Electron affinity, layer spacing, minimum direct gap and ionisation energy of sheets that contain bromine

Take 9 sheets that contain bromine. Their electron affinity, layer spacing, minimum direct gap and ionisation energy, as listed below, were obtained from PBE+D3(BJ) calculations in VASP 6.6.1.

```json
[
  {"crystal": "SrPbI2Br2", "form": "2 layers", "electron affinity (eV)": 3.8, "layer spacing (Å)": 6.8104, "minimum direct gap (eV)": 3.012, "ionisation energy (eV)": 6.6},
  {"crystal": "AgSbBr4", "form": "2 layers", "electron affinity (eV)": 4.6, "layer spacing (Å)": 6.2567, "minimum direct gap (eV)": 1.410, "ionisation energy (eV)": 6.0},
  {"crystal": "MgZnBr4", "form": "2 layers", "electron affinity (eV)": 3.6, "layer spacing (Å)": 6.3011, "minimum direct gap (eV)": 3.532, "ionisation energy (eV)": 7.1},
  {"crystal": "CuTeBr", "form": "2 layers", "electron affinity (eV)": 4.2, "layer spacing (Å)": 5.5662, "minimum direct gap (eV)": 1.020, "ionisation energy (eV)": 5.1},
  {"crystal": "AuBr", "form": "3 layers", "electron affinity (eV)": 3.7, "layer spacing (Å)": 6.2165, "minimum direct gap (eV)": 1.608, "ionisation energy (eV)": 5.3},
  {"crystal": "MgBr2", "form": "3 layers", "electron affinity (eV)": 2.7, "layer spacing (Å)": 6.2707, "minimum direct gap (eV)": 4.625, "ionisation energy (eV)": 7.3},
  {"crystal": "GaCuBr4", "form": "3 layers", "electron affinity (eV)": 4.9, "layer spacing (Å)": 6.1078, "minimum direct gap (eV)": 0.354, "ionisation energy (eV)": 5.2},
  {"crystal": "SbBr3", "form": "4 layers", "electron affinity (eV)": 4.2, "layer spacing (Å)": 6.3612, "minimum direct gap (eV)": 2.331, "ionisation energy (eV)": 6.5},
  {"crystal": "ZrBrN", "form": "parallel, Br over N", "electron affinity (eV)": 4.6, "layer spacing (Å)": 9.7561, "minimum direct gap (eV)": 2.049, "ionisation energy (eV)": 6.2}
]
```

ZrBrN has the largest layer spacing here, 9.7561 Å. CuTeBr has the smallest, 5.5662 Å. Put the layer spacing next to the ionisation energy. Where the layer spacing is larger, the ionisation energy is mostly higher as well. Not every pair follows this. For ZrBrN, the layer spacing is 9.7561 Å, above the 6.2707 Å of MgBr2. But the ionisation energy of ZrBrN is 6.2 eV, which is lower than the 7.3 eV of MgBr2. Compare AuBr and MgBr2. Their layer spacing is nearly the same, 6.2165 Å and 6.2707 Å. Their ionisation energy is clearly different, 5.3 eV and 7.3 eV.